The table below lists the formation energy and lattice parameter b of 7 crystals of space group Amm2 that contain sulfur, all calculated with MACE-MPA-0+D3(BJ) in MACE.

```json
[
  {"crystal": "Zn4SeS3", "formation energy (eV/atom)": -0.816, "b (Å)": 7.716},
  {"crystal": "MgZn3SeS3", "formation energy (eV/atom)": -0.972, "b (Å)": 7.813},
  {"crystal": "Mg2Zn2SeS3", "formation energy (eV/atom)": -1.107, "b (Å)": 7.894},
  {"crystal": "Mg3ZnSeS3", "formation energy (eV/atom)": -1.277, "b (Å)": 7.983},
  {"crystal": "ZrTi3S6O2", "formation energy (eV/atom)": -1.758, "b (Å)": 8.259},
  {"crystal": "ZrTi3S5O3", "formation energy (eV/atom)": -1.951, "b (Å)": 8.288},
  {"crystal": "Zr3HfS8", "formation energy (eV/atom)": -1.461, "b (Å)": 8.743}
]
```

There is a general tendency for a higher formation energy to come with a smaller lattice parameter b, with some exceptions. An exception to this trend shows up with Zr3HfS8 and ZrTi3S6O2. Although Zr3HfS8 has the higher formation energy of the two (-1.461 eV/atom against -1.758 eV/atom), its lattice parameter b is larger, at 8.743 Å against 8.259 Å.